**Density of states near the Fermi level and Fermi velocity of crystals of space group P4/mmm**

What follows is a table of 8 crystals of space group P4/mmm with their density of states near the Fermi level and Fermi velocity. None of the values is measured. All were calculated at the r2SCAN+rVV10 level using VASP. The crystal structures were relaxed beforehand with r2SCAN.

<table>
<tr><th>crystal</th><th>DOS within 0.2 eV of the Fermi level (states/eV per atom)</th><th>mean Fermi velocity (×10⁵ m/s)</th></tr>
<tr><td>TaNbRu2</td><td>0.802</td><td>4.21</td></tr>
<tr><td>InAgRe2</td><td>1.012</td><td>4.22</td></tr>
<tr><td>AlAgRe2</td><td>0.898</td><td>4.23</td></tr>
<tr><td>GaAgRe2</td><td>0.847</td><td>4.56</td></tr>
<tr><td>Al2NiRh</td><td>0.405</td><td>4.71</td></tr>
<tr><td>TiVCN</td><td>0.523</td><td>4.81</td></tr>
<tr><td>ZnNi</td><td>0.284</td><td>7.41</td></tr>
<tr><td>Nb2CN</td><td>0.431</td><td>7.99</td></tr>
</table>

The highest density of states near the Fermi level in the table belongs to InAgRe2, at 1.012 states/eV per atom, and the lowest to ZnNi, at 0.284 states/eV per atom. On the whole, crystals with a higher Fermi velocity have a lower density of states near the Fermi level, though there are exceptions. The tendency does not always hold. For AlAgRe2 the Fermi velocity is 4.23 ×10⁵ m/s, for TaNbRu2 it is 4.21 ×10⁵ m/s. The density of states near the Fermi level of AlAgRe2 is 0.898 states/eV per atom, which is higher than the 0.802 states/eV per atom of TaNbRu2. If we separate out the 3 crystals that contain rhenium, their mean density of states near the Fermi level is 0.919 states/eV per atom, against 0.489 states/eV per atom for the rest.